Runs with TASK in GPAW give the band gap and effective electron mass of 8 crystals that contain gallium shown below. Structure relaxation precedes these calculations and uses PBEsol. The atomic mass column needs no calculation. Each value derives from the formula.

```
crystal,structure,mean atomic mass (u),band gap (eV),electron mass (mₑ)
Al5GaN6,P3m1,24.1,4.9,0.327
Ga2O3,C2/m,37.5,3.9,0.287
Ga2CdS4,I-4,54.3,3.8,0.293
ScGa2N3,I-4m2,37.7,3.1,0.278
Be2GaCuS4,I-42m,34.9,2.8,0.476
AlGaCu2O4,Pnnm,36.0,2.3,0.607
Ga2AgAuS4,P222_1,71.6,1.5,0.186
Ga3SbP2,I-4m2,65.5,1.3,0.214
```

- Of all entries, Ga2AgAuS4 shows the smallest effective electron mass, 0.186 mₑ, and AlGaCu2O4 the largest effective electron mass, 0.607 mₑ.
- Across the table, mean atomic masses and effective electron masses mostly move in opposite directions.
- Not every pair follows the rule. The mean atomic mass of AlGaCu2O4 is higher than that of Al5GaN6, 36.0 u against 24.1 u, yet its effective electron mass, 0.607 mₑ, is larger than that of Al5GaN6, 0.327 mₑ.